The workflow computed band gaps for 13 crystals that contain nitrogen. It used PBE0 as the method and VASP 6.6.1 as the program. The results are collected in the following table. Structure relaxation was done in a separate step with PBEsol. The mean atomic mass is not a calculated result. It follows directly from the chemical formula.

| crystal | structure | band gap (eV) | mean atomic mass (u) |
|---|---|---|---|
| Al2In5As6N | Imm2 | 1.001 | 78.0 |
| GaInB2N4 | Cm | 3.945 | 32.8 |
| SiGe5N8 | I-4 | 4.386 | 35.9 |
| Sc3BN4 | Pm | 2.274 | 25.2 |
| Si2PbN4 | Imma | 1.982 | 45.6 |
| GaIn5As2N4 | P31m | 0.569 | 70.8 |
| Ce2AsN | P3m1 | 1.742 | 92.3 |
| Hf3Si3N8 | P-6 | 4.180 | 52.3 |
| MgScGaSnN4 | Pm | 3.181 | 39.2 |
| ScGaB2N4 | Cm | 4.212 | 24.0 |
| Sc2GaN3 | I4/mmm | 2.189 | 33.6 |
| SiGe4SnN8 | Pm | 4.112 | 39.2 |
| ScAl3N4 | P3m1 | 5.085 | 22.7 |

In this table, a larger band gap tends to go with a lower mean atomic mass. The tendency has exceptions. The tendency does not hold for every pair. For Hf3Si3N8, the band gap is larger than for Sc2GaN3 (4.180 eV and 2.189 eV), but the mean atomic mass is higher (52.3 u and 33.6 u).

A further exception concerns SiGe5N8 and Sc3BN4. Of the two, SiGe5N8 has the larger band gap: 4.386 eV compared with 2.274 eV. Yet the mean atomic mass of SiGe5N8 is higher than that of Sc3BN4: 35.9 u compared with 25.2 u. For ScAl3N4, the band gap is 5.085 eV. No other crystal in the table reaches this value. At the other end, GaIn5As2N4 has the smallest band gap, 0.569 eV.